This memo collects calculated Poisson's ratio and elastic constant C12 for 8 crystals of space group R-3. The calculations were run with MACE-MPA-0+D3(BJ) in MACE. Unlike the other columns, the mean atomic mass comes from the formula alone, not from the calculations.

| crystal | Poisson's ratio | mean atomic mass (u) | C12 (GPa) |
|---|---|---|---|
| Li2TaNbO6 | 0.2305 | 38.37 | 61.6 |
| GeBiTe3 | 0.2817 | 132.88 | 18.2 |
| ScInO3 | 0.3134 | 41.55 | 141.8 |
| Sc2GaInO6 | 0.2931 | 37.04 | 123.2 |
| ScSiSe3 | 0.2204 | 61.99 | 26.4 |
| ScAlO3 | 0.2893 | 23.99 | 158.3 |
| NaTaO3 | 0.2745 | 50.39 | 91.4 |
| ScGaO3 | 0.3217 | 32.54 | 158.8 |

At the upper end of the elastic constant C12 values is ScGaO3, with 158.8 GPa. At the lower end is GeBiTe3, with 18.2 GPa. In most cases, a higher elastic constant C12 goes together with a lower mean atomic mass. One exception: ScInO3 has a higher elastic constant C12 than Li2TaNbO6 (141.8 GPa against 61.6 GPa), while the mean atomic mass of ScInO3 is higher (41.55 u against 38.37 u). The series ScAlO3 158.3 GPa, ScGaO3 158.8 GPa, ScInO3 141.8 GPa differs only in one element, taken further down the same group each time. The elastic constant C12 does not follow one direction throughout. The mean elastic constant C12 is 121.7 GPa for the 5 crystals that contain scandium, and 57.1 GPa for all the others.